The table gives the band gap and lattice parameter a of 11 crystals of space group P-6 that contain sulfur, all of which I computed at the PBEsol level using VASP 6.6.1.

```
crystal     band gap (eV)  a (Å)
Y3CuTeSeS3           1.60  9.134
Ti6FeTeS             0.00  6.977
Ba2CuS3              0.00  7.095
Y3AgTeSeS3           1.61  9.333
LiY3TeSeS3           1.56  9.307
Na2Sr2CS             0.00  7.211
Zr6FeTeS             0.00  7.547
Hf6FeTeS             0.00  7.487
KY3TeSeS3            1.06  9.750
Hf3AsPS3             0.00  7.066
NaY3TeSeS3           1.34  9.540
```

Crystals with a larger lattice parameter a tend to have a larger band gap as well. Compare KY3TeSeS3 and Y3CuTeSeS3. The lattice parameter a of KY3TeSeS3 is larger (9.750 Å against 9.134 Å), but its band gap is smaller (1.06 eV against 1.60 eV), contrary to the tendency. The series Ti6FeTeS 6.977 Å, Zr6FeTeS 7.547 Å, Hf6FeTeS 7.487 Å shows a lattice parameter a that changes direction along the group.